**Mean nearest-neighbour distance, band gap and density: calculated values for crystals of space group P6_3/mmc that contain oxygen**

This table gives calculated values of the mean nearest-neighbour distance, band gap and density for 14 crystals of space group P6_3/mmc that contain oxygen, obtained with WC in SIESTA 5.4.2. The mean atomic mass is not a calculated result. It follows directly from the chemical formula.

| crystal | mean nearest-neighbour distance (Å) | band gap (eV) | mean atomic mass (u) | density (g/cm³) |
|---|---|---|---|---|
| InAgO2 | 2.107 | 0.20 | 63.7 | 7.083 |
| InCuO2 | 1.924 | 0.25 | 52.6 | 6.287 |
| GaAgO2 | 2.029 | 0.62 | 52.4 | 7.177 |
| RbO | 2.207 | 2.05 | 50.7 | 4.103 |
| SnO2 | 1.939 | 0.86 | 50.2 | 2.786 |
| YCuO2 | 1.932 | 2.68 | 46.1 | 5.041 |
| LiLaO2 | 1.959 | 3.10 | 44.5 | 4.159 |
| AlAgO2 | 1.971 | 1.50 | 41.7 | 6.238 |
| ScInO3 | 2.084 | 2.17 | 41.6 | 5.356 |
| Zn2AlInO5 | 1.954 | 1.71 | 39.2 | 5.664 |
| NaNbO2 | 2.202 | 1.38 | 37.0 | 5.526 |
| CuScO2 | 1.899 | 2.44 | 35.1 | 4.636 |
| AlCuO2 | 1.874 | 1.95 | 30.6 | 5.104 |
| TiO2 | 1.807 | 3.28 | 26.6 | 1.823 |

The band gap ranges from 0.20 eV for InAgO2 to 3.28 eV for TiO2. With some exceptions, the crystals with larger band gaps are those with lower densities.

Compare ScInO3 (band gap 2.17 eV, density 5.356 g/cm³) with SnO2 (band gap 0.86 eV, density 2.786 g/cm³). The band gap is larger for ScInO3, but the density is higher, contrary to the tendency. In the series AlAgO2 1.50 eV, GaAgO2 0.62 eV, InAgO2 0.20 eV, one element is replaced at each step by the next element down its group, and the band gap decreases every time. Averaged over the 3 crystals that contain silver, the band gap is 0.77 eV, compared with 1.99 eV for the rest.